# Crystals of three elements: calculated mean nearest-neighbour distance, density, shear modulus and longitudinal speed of sound

This section collects the mean nearest-neighbour distance, density, shear modulus and longitudinal speed of sound of 7 crystals of three elements. Every value was obtained from MACE-MPA-0+D3(BJ) calculations carried out in MACE.

| crystal | structure | mean nearest-neighbour distance (Å) | density (g/cm³) | shear modulus (GPa) | longitudinal speed of sound (km/s) |
|---|---|---|---|---|---|
| GaAlN2 | P3m1 | 1.9083 | 4.726 | 107 | 8.2 |
| ScTiO3 | Pmn2_1 | 2.0749 | 4.802 | 97 | 8.2 |
| GeC2O6 | C2 | 1.4271 | 3.766 | 72 | 7.5 |
| Mg2Zn3O5 | Imm2 | 1.9792 | 4.475 | 43 | 6.5 |
| MnCdSe2 | Cm | 2.5604 | 5.014 | 11 | 3.4 |
| BiPTe2 | P3m1 | 2.9037 | 7.281 | 14 | 2.9 |
| SnSiO4 | C222_1 | 1.6935 | 3.655 | 14 | 2.7 |

At 107 GPa, the shear modulus of GaAlN2 is highest among these crystals, and at 11 GPa, that of MnCdSe2 is lowest. In these crystals, a higher shear modulus generally goes along with a higher longitudinal speed of sound. Comparing SnSiO4 with MnCdSe2 shows a departure from the tendency: SnSiO4 has the higher shear modulus (14 GPa versus 11 GPa) but the lower longitudinal speed of sound (2.7 km/s versus 3.4 km/s).